Point defects in crystals that contain magnesium: distance to the site's neighbours and maximum gap near the Fermi level

Table contents: distance to the site's neighbours and maximum gap near the Fermi level of 9 point defects in crystals that contain magnesium, from PBEsol calculations performed with VASP.

| crystal | crystal structure | defect | mean distance to neighbours (Å) | max. gap near the Fermi level (eV) |
|---|---|---|---|---|
| Mg3CdO4 | P-4m2 | Al-doped, cell of 32 atoms | 1.81 | 1.53 |
| MgZn2O3 | Cm | 8.33% Ga | 1.89 | 1.26 |
| Mg3Zn2O5 | I4/mmm | Bi-doped, cell of 50 atoms | 2.31 | 1.67 |
| MgCdHgS3 | P3m1 | Ga-doped, cell of 24 atoms | 2.32 | 0.81 |
| MgScSe2I | I-4m2 | Mn-doped, cell of 25 atoms | 2.40 | 1.15 |
| Mg2HgTe2Se | I-4m2 | Cu-doped, cell of 30 atoms | 2.55 | 0.74 |
| K2Mg2SbAs | C2/c | S-doped, cell of 24 atoms | 2.62 | 1.09 |
| Mg3CdTe3Se | Pmm2 | Ga-doped, cell of 32 atoms | 2.72 | 1.25 |
| MgZnHgTe3 | Imm2 | 6.67% Cl | 2.96 | 0.76 |

The distance to the site's neighbours ranges from 1.81 Å for Al-doped Mg3CdO4 to 2.96 Å for MgZnHgTe3 with 6.67% Cl. A larger maximum gap near the Fermi level is mostly accompanied by a smaller distance to the site's neighbours. Compared with Ga-doped MgCdHgS3, Ga-doped Mg3CdTe3Se has a larger maximum gap near the Fermi level (1.25 eV against 0.81 eV), while its distance to the site's neighbours is larger (2.72 Å against 2.32 Å).